Using the unnamed code at the r2SCAN level, we calculated the lattice parameter a, density and formation energy of 8 crystals of space group I-4m2 that contain nickel. The values are listed below. The mean atomic mass is not a result of the calculations. It follows directly from the chemical formula.

```
crystal	a (Å)	density (g/cm³)	formation energy (eV/atom)	mean atomic mass (u)
La2Ga5In5Ni	4.5807	6.984	-0.3678	97
SrVNiAs2	3.9711	5.833	-0.8502	69
SrTaNiAs2	3.9485	7.655	-0.7291	95
SrNiCuAs2	4.1095	6.472	-0.6581	72
CaZnNiP2	3.8464	4.594	-0.6738	45
NbAl2Ni	3.7872	5.861	-0.2757	51
SrNiWAs2	3.9714	7.905	-0.5006	96
SrTiNiAs2	3.9659	5.626	-1.0163	69
```

The lattice parameter a and the mean atomic mass broadly move together. A crystal with a larger lattice parameter a will usually have a higher mean atomic mass, though not always. The trend does not hold everywhere. Compare SrVNiAs2 and SrTaNiAs2, with a lattice parameter a of 3.9711 Å and 3.9485 Å respectively. Although SrVNiAs2 has the larger lattice parameter a, its mean atomic mass of 69 u is lower than the 95 u found for SrTaNiAs2. Compare SrNiWAs2 and SrTiNiAs2. Their lattice parameters a are close, 3.9714 Å and 3.9659 Å, yet their mean atomic masses are not: 96 u for SrNiWAs2 against 69 u for SrTiNiAs2. At the top of the range for lattice parameter a is La2Ga5In5Ni, with 4.5807 Å. At the bottom is NbAl2Ni, with 3.7872 Å.